## Calculated volume per atom and formation energy for crystals of space group P3m1

This page collects 10 crystals of space group P3m1 together with their volume per atom and formation energy, which we calculated with PBE+D3(BJ) using VASP 6.6.1.

```
crystal,volume per atom (Å³),formation energy (eV/atom)
Al2As3P4N3,26.610,0.2162
NbWMo2Se8,20.085,-0.6820
Zr2TaSnSe3S5,21.788,-0.9694
TiSnTeS3,22.451,-0.7915
Ti2Te2SeS,22.395,-0.9814
GaInO2,16.098,-1.3333
GaIn2S4,23.893,-0.5782
GaInTe2,32.581,-0.2692
Tl8TeSe4S3,30.866,-0.1237
HfTi2SeS5,19.699,-1.4407
```

The largest volume per atom in the table belongs to GaInTe2 (32.581 Å³), and the smallest to GaInO2 (16.098 Å³). The volume per atom and the formation energy broadly move together here, with a larger volume per atom typically paired with a higher formation energy. One exception to this is Ti2Te2SeS, which has a larger volume per atom than NbWMo2Se8 (22.395 Å³ against 20.085 Å³), yet its formation energy of −0.9814 eV/atom is lower than the −0.6820 eV/atom of NbWMo2Se8. NbWMo2Se8 and HfTi2SeS5 have nearly the same volume per atom, 20.085 Å³ and 19.699 Å³, yet their formation energy differs clearly, at −0.6820 eV/atom and −1.4407 eV/atom.